The table below gives the effective electron mass and minimum optical phonon frequency of 18 crystals of space group P4/mmm that contain oxygen. All values come from LDA calculations carried out in VASP 6.6.1.

| crystal | electron mass (mₑ) | min. optical phonon at Γ (cm⁻¹) |
|---|---|---|
| MgZnO2 | 0.25 | 189 |
| LiGaO2 | 0.20 | 155 |
| Ba2ZrSnO6 | 0.40 | 89 |
| Ba2HfPbO6 | 0.21 | 77 |
| Ba3ZrHf2O9 | 0.49 | 69 |
| BaSn2PbO6 | 0.24 | -86 |
| La2ScGaO6 | 0.58 | -122 |
| BaCaSn2O6 | 0.21 | -135 |
| La2ScAlO6 | 0.56 | -136 |
| BaCaHf2O6 | 0.46 | -143 |
| NaTaSO2 | 0.26 | -150 |
| Sr2ZrSnO6 | 0.37 | -163 |
| La2GaInO6 | 0.63 | -180 |
| Sr2ZrPbO6 | 0.32 | -188 |
| Ca2ZrSnO6 | 0.37 | -234 |
| Ba2ZrTiO6 | 0.56 | -250 |
| Ba2TiPbO6 | 0.18 | -294 |
| Mg2ZrSnO6 | 0.26 | -310 |

We find no clear connection between the effective electron mass and the minimum optical phonon frequency of these crystals.

Whenever a phonon frequency in the table is negative, it represents an imaginary frequency, and the structure in question is not stable in this form.